For this screening we calculated the Young's modulus, volume per atom and maximum zone-centre phonon frequency without LO shift of 10 crystals of space group C2/m using SevenNet-l3i5 as implemented in SevenNet, and the results are collected in the table. The column with the mean atomic mass needs no calculation, since it follows from the chemical formula.

| crystal | Young's modulus (GPa) | mean atomic mass (u) | volume per atom (Å³) | max. phonon at Γ, no LO shift (cm⁻¹) |
|---|---|---|---|---|
| Ge8Te3Se2S3 | 61 | 76.1 | 23.6 | 214 |
| Sr4ScNbO8 | 161 | 44.0 | 15.2 | 751 |
| Bi4PClO4 | 60 | 96.6 | 19.5 | 466 |
| Nb2As3 | 107 | 82.1 | 19.2 | 298 |
| ZrTiMo2C4 | 356 | 47.4 | 11.0 | 720 |
| Sr2BiSbO6 | 113 | 60.2 | 15.3 | 658 |
| Ta2As3 | 113 | 117.3 | 19.1 | 266 |
| HfTi4N5 | 352 | 44.0 | 10.1 | 575 |
| Ni2Cu3 | 150 | 61.6 | 11.3 | 260 |
| Sr2HfRuO6 | 148 | 55.1 | 13.2 | 778 |

- Sorting the table by mean atomic mass shows that the maximum zone-centre phonon frequency without LO shift mostly goes the other way, so a higher mean atomic mass tends to go with a lower maximum zone-centre phonon frequency without LO shift.
- Not every crystal fits, though. Bi4PClO4 has a mean atomic mass of 96.6 u against 61.6 u for Ni2Cu3, but its maximum zone-centre phonon frequency without LO shift, at 466 cm⁻¹, is higher than the 260 cm⁻¹ of Ni2Cu3.
- For the 3 entries that contain strontium, the mean maximum zone-centre phonon frequency without LO shift comes to 729 cm⁻¹, while the remaining crystals average 400 cm⁻¹.

These results don't show which of the crystals can be made in practice, and a few of them exist only on paper.